**Results for crystals that contain oxygen: minimum direct gaps**

I ran evGW@r2SCAN calculations in VASP for 13 crystals that contain oxygen, and the table gives their minimum direct gaps. Before these calculations, I relaxed the crystal structures with HSE06. The mean atomic mass column is derived from the formulas, not from the calculations.

| crystal | structure | minimum direct gap (eV) | mean atomic mass (u) |
|---|---|---|---|
| W3MoO12 | I4mm | 1.48 | 52.47 |
| KTlO | C2/m | 3.10 | 86.49 |
| LaAlAg2O4 | C2/m | 3.39 | 55.70 |
| CuScO2 | R-3m | 4.23 | 35.12 |
| Rb2O | antifluorite | 4.26 | 62.31 |
| PbTiO3 | P4mm | 4.54 | 60.61 |
| BaSr3O4 | Pm-3m | 4.78 | 58.02 |
| CaTiO3 | I4/mcm | 4.99 | 27.19 |
| BaCaTi2O6 | Pmm2 | 5.21 | 36.91 |
| TiSnO4 | I-4m2 | 5.64 | 38.43 |
| Na2CO3 | P6_3/mmc | 7.25 | 17.66 |
| Al2O3 | R-3c | 10.12 | 20.39 |
| SiO2 | I-42d | 10.14 | 20.03 |

Crystals with a higher mean atomic mass mostly have a smaller minimum direct gap. Rb2O does not follow this: its mean atomic mass is higher than that of W3MoO12 (62.31 u against 52.47 u), yet its minimum direct gap is larger (4.26 eV against 1.48 eV).

Comparing BaSr3O4 with CuScO2 gives another exception, since for BaSr3O4 a higher mean atomic mass (58.02 u against 35.12 u) comes together with a minimum direct gap that is larger (4.78 eV against 4.23 eV). Of the crystals in the table, SiO2 has the largest minimum direct gap, at 10.14 eV, and W3MoO12 has the smallest minimum direct gap, at 1.48 eV.